Crystals that contain boron compared by elastic constant C13 and formation energy

This table contains calculated values of elastic constant C13 and formation energy for 11 crystals that contain boron. All calculations were done in UPET using PET-OMAD-S.

```
crystal,structure,C13 (GPa),formation energy (eV/atom)
B4Sb2AsP,R3m,58,0.1703
Al6GaBSb8,P-42m,41,-0.0111
B5SbAs2P2,R3m,54,-0.0370
AlBN2,P3m1,118,-1.0582
GaIn2BAs4,I-4,53,-0.0996
HfNbB4,P6/mmm,159,-0.9278
TaB2,P6/mmm,190,-0.7194
In2BSb2P,P3m1,42,0.2170
HfTa3B8,P6/mmm,183,-0.8136
V2B,CdI2 type,114,-0.2132
SrTiB4C4,P4/m,40,-0.1439
```

The elastic constant C13 and the formation energy tend to change in opposite directions: crystals with a higher elastic constant C13 mostly have a lower formation energy. The trend is broken by B4Sb2AsP and SrTiB4C4. With 58 GPa, B4Sb2AsP has a higher elastic constant C13 than SrTiB4C4 with 40 GPa, but the formation energy of B4Sb2AsP (0.1703 eV/atom) is higher than that of SrTiB4C4 (-0.1439 eV/atom).

The formation energy is highest for In2BSb2P (0.2170 eV/atom) and lowest for AlBN2 (-1.0582 eV/atom). The 4 crystals that contain antimony have a mean formation energy of 0.0848 eV/atom. For the others, the mean is -0.5680 eV/atom. Calculations of this kind do not show whether all of these crystals can be made. Some of them exist only on paper.